### Calculated formation energy and density of states near the Fermi level for crystals of space group P2/m

Below, the table shows the formation energy and density of states near the Fermi level of 12 crystals of space group P2/m, as we calculate them with PBE in GPAW 26.7.0. We obtain the mean atomic mass from the formula, not from the calculations.

```
crystal     formation energy (eV/atom)  mean atomic mass (u)  DOS within 0.2 eV of the Fermi level (states/eV per atom)
ZrNb5                           0.0395                  92.6                                                       1.51
TiNb5                           0.0024                  85.4                                                       1.46
HfNb5                           0.0328                 107.2                                                       1.44
CoNiPt                         -0.0548                 104.2                                                       1.15
TiTa2W3                        -0.0338                 160.2                                                       0.99
RuMo7                           0.0612                  96.6                                                       0.92
ZnGaFe6                         0.0060                  58.8                                                       0.69
TaVRe2                         -0.1977                 151.1                                                       0.58
HfTi2VN4                       -1.4782                  47.6                                                       0.43
NiAu3Sn4                       -0.1931                 140.6                                                       0.39
MnCoB8                         -0.1621                  20.0                                                       0.35
SrLuAl4Ge4                     -0.3507                  66.1                                                       0.21
```

ZrNb5 has the highest density of states near the Fermi level in the table (1.51 states/eV per atom), and SrLuAl4Ge4 has the lowest density of states near the Fermi level (0.21 states/eV per atom). As a rule, the table shows a higher density of states near the Fermi level for crystals whose formation energy is higher. The trend breaks for RuMo7 and TiNb5. Although the formation energy of RuMo7 is higher (0.0612 eV/atom, compared with 0.0024 eV/atom for TiNb5), the density of states near the Fermi level of RuMo7 is lower (0.92 states/eV per atom, compared with 1.46 states/eV per atom). Averaged over the 3 crystals that contain niobium, the density of states near the Fermi level is 1.47 states/eV per atom. For the remaining crystals, the mean is 0.63 states/eV per atom. Here only one element changes, each time to the one below it in the same group, and the density of states near the Fermi level goes up at some steps and down at others (TiNb5 1.46 states/eV per atom, ZrNb5 1.51 states/eV per atom, HfNb5 1.44 states/eV per atom).